**Calculated density, melting point and c-axis Drude plasma energy for crystals of two elements**

This record gives calculated density, melting point and c-axis Drude plasma energy for 7 crystals of two elements. The calculations were run in VASP with PBEsol. A machine-learned potential gave a first melting point, which was then corrected to PBEsol. The mean atomic mass listed was obtained from the formula of each crystal.

```
crystal  structure  density (g/cm³)  mean atomic mass (u)  melting point (K)  c-axis Drude plasma energy (eV)
TiC      rock salt             5.02                  29.9            3030.41                            3.537
AlCo     CsCl type             6.34                  43.0            2207.17                            4.076
YGa2        P6/mmm             6.26                  76.1            1559.23                            4.278
SrHg     CsCl type             7.92                 144.1            1074.53                            5.142
AlAu2       I4/mmm            14.45                 140.3             790.83                            6.407
BeAu2       I4/mmm            15.97                 134.3             828.68                            8.212
MgAu     CsCl type            10.64                 110.6            1352.35                            8.845
```

The c-axis Drude plasma energy ranged from 3.537 eV for TiC to 8.845 eV for MgAu. As a rule, where the density was higher, the c-axis Drude plasma energy was higher too. The trend did not hold for AlCo compared with YGa2. Although AlCo had the higher density (6.34 g/cm³ versus 6.26 g/cm³), its c-axis Drude plasma energy (4.076 eV) was lower than that of YGa2 (4.278 eV). The 3 crystals that contain gold had a mean c-axis Drude plasma energy of 7.821 eV, the others one of 4.258 eV.